### Calculated elastic constant C13, elastic constant C33, density and elastic constant C11 for crystals of three elements

Each row is one of 12 crystals of three elements. The columns give the elastic constant C13, elastic constant C33, density and elastic constant C11. These are calculated values (SevenNet-l3i5, SevenNet 0.13.0).

| crystal | structure | C13 (GPa) | C33 (GPa) | density (g/cm³) | C11 (GPa) |
|---|---|---|---|---|---|
| Hf2CrN3 | P-3m1 | 220.33 | 384 | 11.72 | 488.4 |
| FeW3B8 | P3m1 | 220.04 | 605 | 10.72 | 475.7 |
| ZrCr3N4 | R-3m | 198.78 | 279 | 6.52 | 408.4 |
| Ti3Co8Mo | R3m | 147.65 | 335 | 8.06 | 325.4 |
| Co2NiRu3 | P4/mmm | 257.94 | 374 | 11.00 | 221.3 |
| Zr7NbC4 | R3m | 78.82 | 200 | 6.15 | 191.8 |
| FePd6Pt | P4/mmm | 116.38 | 173 | 12.30 | 186.6 |
| LiEuO2 | R-3m | 32.52 | 165 | 4.78 | 131.8 |
| HfCrSb2 | P-3m1 | 49.81 | 78 | 8.84 | 93.3 |
| MgIrP2 | R3m | 78.59 | 103 | 5.60 | 82.4 |
| Ca3La3Pb2 | R-3m | 18.70 | 54 | 5.93 | 54.0 |
| Ba2CuS3 | P-6 | 14.03 | 38 | 3.39 | 33.4 |

As a rule, a higher density comes with a higher elastic constant C13. There may be exceptions. The trend is not strict. For FePd6Pt the density is 12.30 g/cm³, for FeW3B8 it is 10.72 g/cm³. So FePd6Pt has the higher density. But the elastic constant C13 of FePd6Pt (116.38 GPa) is lower than that of FeW3B8 (220.04 GPa). Likewise, HfCrSb2 does not follow the trend when set against ZrCr3N4. Its density is higher (8.84 g/cm³ versus 6.52 g/cm³). But its elastic constant C13 is lower (49.81 GPa versus 198.78 GPa). The density spans from 3.39 g/cm³ for Ba2CuS3 to 12.30 g/cm³ for FePd6Pt.